# Crystals that contain oxygen: minimum direct gap and effective hole mass

Values: minimum direct gap and effective hole mass of 18 crystals that contain oxygen, obtained from WC calculations run in GPAW 26.7.0. All structures had been relaxed with r2SCAN first. No calculation is needed for the mean atomic mass: the formula gives it.

| crystal | minimum direct gap (eV) | hole mass (mₑ) | mean atomic mass (u) |
|---|---|---|---|
| Y2CuAgO4 (P-6m2) | 2.342 | 4.614 | 51.65 |
| Ta2MoO8 (Cmm2) | 1.574 | 2.399 | 53.26 |
| TaSbO5 (Pmc2_1) | 0.921 | 2.163 | 54.67 |
| V2MoO8 (Cmm2) | 1.238 | 1.973 | 29.62 |
| Ta2ZnO6 (P4_2/mnm) | 2.801 | 1.883 | 58.14 |
| LaYTaNbO8 (P2) | 3.737 | 1.881 | 52.47 |
| Sr2NbBiO6 (Amm2) | 3.401 | 1.616 | 57.31 |
| NbVAg2O6 (Fm-3m) | 0.346 | 1.589 | 45.56 |
| Ba2CaB2O6 (R-3m) | 4.200 | 1.465 | 39.30 |
| Ge3PbO8 (C2/m) | 0.390 | 1.458 | 46.09 |
| ZnGe2O3 (C2/m) | 2.067 | 1.230 | 43.11 |
| Ba2ZnB2O6 (R-3m) | 3.610 | 1.229 | 41.60 |
| Ba2MgB2O6 (R-3m) | 4.724 | 1.206 | 37.87 |
| MgSc4ZnO8 (F-43m) | 3.510 | 1.072 | 28.39 |
| HfGeO4 (R-3m) | 1.930 | 0.963 | 52.52 |
| Pb2CBr2O3 (P4/mbm) | 2.630 | 0.900 | 79.28 |
| ZnSn2O3 (C2/m) | 1.666 | 0.802 | 58.47 |
| HfTiPb2O6 (I4mm) | 2.668 | 0.510 | 73.68 |

Of all entries, Y2CuAgO4 has the largest effective hole mass, at 4.614 mₑ, while HfTiPb2O6 has the smallest, at 0.510 mₑ. Here effective hole mass and minimum direct gap vary without a clear connection. The effective hole mass hardly separates Sr2NbBiO6 (1.616 mₑ) from NbVAg2O6 (1.589 mₑ), but the minimum direct gap does: 3.401 eV against 0.346 eV.